Overview of the lattice parameter a and Poisson's ratio of crystals of space group Fm-3m that contain oxygen

This table gives the lattice parameter a and Poisson's ratio of 11 crystals of space group Fm-3m that contain oxygen. All values were calculated with MACE-MPA-0 using MACE.

| crystal | a (Å) | Poisson's ratio |
|---|---|---|
| Sr2HfPbO6 | 8.41 | 0.2787 |
| KZr2AlO6 | 8.37 | 0.3212 |
| SrCaZr2O6 | 8.36 | 0.2746 |
| Ba2ZrRuO6 | 8.30 | 0.2851 |
| SrCaHf2O6 | 8.24 | 0.2628 |
| Ba2LiReO6 | 8.24 | 0.2979 |
| Ba2NbFeO6 | 8.22 | 0.2972 |
| Sr2FeBiO6 | 8.22 | 0.2956 |
| Ba2TaRuO6 | 8.21 | 0.3137 |
| K2TaRuO6 | 7.97 | 0.2803 |
| SrCaTi2O6 | 7.83 | 0.2520 |

I obtain the highest Poisson's ratio for KZr2AlO6, with 0.3212, and the lowest for SrCaTi2O6, with 0.2520. The lattice parameters a show no clear dependence on the Poisson's ratios in this table. I find a mean Poisson's ratio of 0.2631 for the 3 crystals that contain calcium, and 0.2962 for the rest.